For 18 crystals that contain cobalt, the density and mean nearest-neighbour distance given below were calculated with PBE using SIESTA.

| crystal | density (g/cm³) | mean nearest-neighbour distance (Å) |
|---|---|---|
| VCoO4 (Cmmm) | 5.15 | 1.89 |
| Sr2CoNiO6 (P4/mmm) | 5.65 | 2.07 |
| CoNi2RuSi4 (Pm) | 6.42 | 2.33 |
| Co5PdSiGe2 (Amm2) | 8.43 | 2.33 |
| CoIrSi2 (Pmn2_1) | 9.71 | 2.34 |
| ZrTaCo4Si4 (C2/m) | 7.78 | 2.35 |
| Co2Cu (P4/mmm) | 7.36 | 2.38 |
| YVCoCu (Amm2) | 6.38 | 2.41 |
| Al4CoNi (I422) | 4.42 | 2.47 |
| V2MnCoBi2 (R3m) | 9.77 | 2.49 |
| CoMoSi2 (P4/mmm) | 6.98 | 2.50 |
| YTiCoNi (Pmc2_1) | 6.30 | 2.51 |
| AlCoAg (R3m) | 7.32 | 2.55 |
| Al4CoPt (I422) | 6.51 | 2.56 |
| Co2PtRh (P3m1) | 13.06 | 2.57 |
| Fe2Co3Pd3 (P-4m2) | 9.69 | 2.59 |
| TiNbAl3Co (Amm2) | 5.13 | 2.69 |
| CaMg9Co2 (P6/mmm) | 2.32 | 2.75 |

Knowing the mean nearest-neighbour distance of a crystal in this table says little about its density. Of all entries, CaMg9Co2 has the largest mean nearest-neighbour distance (2.75 Å) and VCoO4 has the smallest (1.89 Å).

Measured volumes are usually slightly smaller than those from PBE. Densities from PBE are therefore slightly low.